I run LDA calculations in CP2K 2026.2 for 19 crystals of space group C2/m that contain tellurium, and the table shows the resulting density and volume per atom. No calculation goes into the mean atomic mass. The formula fixes it.

| crystal | density (g/cm³) | volume per atom (Å³) | mean atomic mass (u) |
|---|---|---|---|
| Zn3Te2Se | 7.022 | 20.902 | 88.4 |
| Ca2Mg4Te3S3 | 3.937 | 23.072 | 54.7 |
| Al2GaTe3 | 5.785 | 24.230 | 84.4 |
| Hg2TeSe | 10.268 | 24.573 | 151.9 |
| As2Te2Se | 6.327 | 25.408 | 96.8 |
| Sc4Te3Se3 | 5.161 | 25.724 | 80.0 |
| AgInTe2 | 7.711 | 25.728 | 119.5 |
| Sn2TeSe3 | 6.346 | 26.252 | 100.3 |
| ZrTiTe4 | 6.646 | 27.045 | 108.2 |
| Sb2As2Te3Se3 | 6.126 | 27.460 | 101.3 |
| Sb4Te3S3 | 5.744 | 27.928 | 96.6 |
| InSbTe2Se | 6.626 | 28.606 | 114.2 |
| MnBiTe3 | 7.437 | 28.879 | 129.3 |
| Sb2Te2Se | 6.625 | 28.958 | 115.5 |
| Sb4Te3Se3 | 6.337 | 29.002 | 110.7 |
| SbAsTe3 | 6.547 | 29.396 | 115.9 |
| Bi2Te2Se | 8.209 | 30.430 | 150.4 |
| Bi4Te3Se3 | 7.867 | 30.727 | 145.6 |
| GeSnBi4Te8 | 7.664 | 31.696 | 146.3 |

- The volume per atom is largest for GeSnBi4Te8, at 31.696 Å³, and smallest for Zn3Te2Se, at 20.902 Å³.
- I see a tendency for the mean atomic mass to be higher in crystals whose volume per atom is larger.
- Compare Sb4Te3Se3 with Hg2TeSe. The volume per atom is 29.002 Å³ for Sb4Te3Se3 and 24.573 Å³ for Hg2TeSe. The mean atomic mass is 110.7 u and 151.9 u. So Sb4Te3Se3 has the larger volume per atom and yet the lower mean atomic mass.
- Compare Sc4Te3Se3 and AgInTe2. Their volume per atom is nearly equal, 25.724 Å³ against 25.728 Å³, yet the mean atomic mass is 80.0 u for the one and 119.5 u for the other.